Table: formation energy, degree of spin polarisation near the Fermi level, density of states near the Fermi level and maximum atomic spin moment of crystals that contain manganese

Entries: 13 crystals that contain manganese. Columns: formation energy, degree of spin polarisation near the Fermi level, density of states near the Fermi level and maximum atomic spin moment, as calculated with PBEsol in SIESTA 5.4.2.

| crystal | structure | formation energy (eV/atom) | degree of spin polarisation (%) | DOS within 0.2 eV of the Fermi level (states/eV per atom) | max. spin moment of an atom (μB) |
|---|---|---|---|---|---|
| Na2LiMnF6 | Fm-3m | −2.77 | 100.0 | 0.421 | 3.55 |
| MnGaCu2Te4 | I-4 | −0.01 | 98.9 | 0.301 | 4.16 |
| Ti2MnAl2FePt2 | P-4m2 | −0.72 | 55.8 | 0.259 | 1.23 |
| MnFeCoPt | P4mm | −0.08 | 48.9 | 0.723 | 3.47 |
| Mn2TeSe | R3m | 0.03 | 43.0 | 0.458 | 4.55 |
| Mn2CdPdSb2 | R3m | 0.21 | 41.0 | 0.503 | 4.23 |
| Mn3Ge2Pb | P6/mmm | 0.05 | 27.5 | 0.463 | 1.98 |
| MnFeNi3Pt3 | P4mm | −0.17 | 26.4 | 0.756 | 3.50 |
| MnAlPb | P4/nmm | 0.16 | 21.6 | 0.467 | 2.36 |
| Mn3Ge2Sn | P6/mmm | −0.08 | 19.4 | 0.465 | 1.96 |
| MnFe2Co | P4/mmm | 0.05 | 17.9 | 1.020 | 2.35 |
| MnCoPtRu | P4mm | 0.03 | 6.2 | 1.136 | 3.22 |
| MnAs | zinc blende | 0.36 | 6.1 | 0.793 | 3.63 |

The density of states near the Fermi level tends to fall as the degree of spin polarisation near the Fermi level rises, with some exceptions. Not every pair follows this. For MnFeCoPt the degree of spin polarisation near the Fermi level is 48.9 %, for Mn3Ge2Pb it is 27.5 %, yet the density of states near the Fermi level of MnFeCoPt, at 0.723 states/eV per atom, is higher than the 0.463 states/eV per atom of Mn3Ge2Pb. Na2LiMnF6 has the highest degree of spin polarisation near the Fermi level (100.0 %), MnAs the lowest (6.1 %).